**Computed maximum atomic spin moment and maximum shift of a host atom for point defects in crystals that contain ruthenium**

Each row is one of 6 point defects in crystals that contain ruthenium, with its maximum atomic spin moment and maximum shift of a host atom as calculated with PBEsol in the unnamed code.

| crystal | crystal structure | defect | max. spin moment of an atom (μB) | max. shift of a host atom (Å) |
|---|---|---|---|---|
| Al6Co3NiRu2 | Pmmm | Ni-on-Al antisite (next to 6 Al, 4 Co, 2 Ni and 2 Ru), cell of 24 atoms | 0.38 | 0.060 |
| Co3RuSi4 | R3 | Co vacancy, cell of 31 atoms | 0.24 | 0.115 |
| RuTe2 | Pa-3 | Ru-on-Te antisite, cell of 24 atoms | 0.90 | 0.160 |
| Sr2NbRuO6 | I4/m | O vacancy (6-fold site), cell of 29 atoms | 0.80 | 0.200 |
| RuBi6O12 | R-3 | O vacancy (next to 2 Bi), cell of 37 atoms | 1.50 | 0.309 |
| CoRu2Sn | Heusler | Ru-on-Sn antisite, cell of 32 atoms | 1.61 | 0.341 |

Of all the crystals here, the Ru-on-Sn antisite in CoRu2Sn gives the largest maximum shift of a host atom, 0.341 Å, and the Ni-on-Al antisite in Al6Co3NiRu2 the smallest maximum shift of a host atom, 0.060 Å. Broadly, crystals with a larger maximum shift of a host atom also have a larger maximum atomic spin moment, though not every pair follows this. Not every pair fits. With 0.115 Å, the Co vacancy in Co3RuSi4 has a larger maximum shift of a host atom than the Ni-on-Al antisite in Al6Co3NiRu2 (0.060 Å), and still its maximum atomic spin moment of 0.24 μB is smaller than that of the Ni-on-Al antisite in Al6Co3NiRu2, 0.38 μB.